The table lists the density and formation energy of 8 crystals of space group P3m1, calculated with MACE-MPA-0 in MACE.

```
crystal      density (g/cm³)  formation energy (eV/atom)
HfTaMoC3                12.0                       −0.55
Zr3Nb3C4                 6.8                       −0.53
LaYAl2O6                 5.2                       −2.91
Al2Ga4SbAs5              4.7                       −0.35
AlIn5As2P4               4.6                       −0.27
SrAl2GaAs                4.0                       −0.41
Mg3Cd3SeS5               3.5                       −1.00
Al2CS                    2.6                       −0.55
```

A plot of the formation energy against the density would show no clear trend for this set. The mean density is 4.2 g/cm³ for the 5 crystals that contain aluminium and 7.4 g/cm³ for all others.